This table lists the formation energy and volume per atom of 9 crystals that contain silver, which I calculated with PET-OMat-S in UPET 0.3.1.

```
crystal,structure,formation energy (eV/atom),volume per atom (Å³)
Co9Ag,Amm2,0.14,11.54
CoCu5AgPt,Pmm2,0.08,13.00
Cu2AgIr,P2/m,0.22,14.09
Cu4AgPdSn2,R3m,-0.03,15.80
Cu4AgCl5,Immm,-0.39,18.01
InAg3,I4/mmm,-0.06,19.05
CoAgSn2,P-3m1,-0.01,20.32
LiTa2AgTe6,C2/m,-0.33,26.15
Ag3AuCl4,P-43m,-0.44,27.59
```

Most crystals with a higher formation energy come out with a smaller volume per atom. Compare CoAgSn2 with Cu4AgCl5. With -0.01 eV/atom against -0.39 eV/atom, CoAgSn2 has a higher formation energy, yet its volume per atom of 20.32 Å³ is larger than the 18.01 Å³ of Cu4AgCl5.